**Crystals of space group Fmm2: calculated mean nearest-neighbour distance and band gap**

The table lists the mean nearest-neighbour distance and band gap of 10 crystals of space group Fmm2. All values were calculated with optB88-vdW in CP2K.

| crystal | mean nearest-neighbour distance (Å) | band gap (eV) |
|---|---|---|
| Cs2PtI3F3 | 2.54 | 0.16 |
| SiGe2Sn | 2.50 | 0.00 |
| Cs2PtBr3F3 | 2.47 | 1.09 |
| Si3Sn | 2.43 | 0.20 |
| Cd3Br3ClF2 | 2.43 | 1.96 |
| Cs2PtCl3F3 | 2.41 | 1.73 |
| Cd3BrCl3F2 | 2.39 | 2.32 |
| Cs2PtH3F3 | 2.08 | 2.34 |
| BP | 1.85 | 0.19 |
| BN | 1.45 | 3.55 |

In most cases, a larger band gap goes with a smaller mean nearest-neighbour distance. Cd3Br3ClF2 and BP go against this tendency. The band gap of Cd3Br3ClF2 is larger, 1.96 eV against 0.19 eV. Yet its mean nearest-neighbour distance is larger, 2.43 Å against 1.85 Å. Along Cs2PtCl3F3 1.73 eV, Cs2PtBr3F3 1.09 eV, Cs2PtI3F3 0.16 eV, one element is replaced by the next one down its group. Each step lowers the band gap.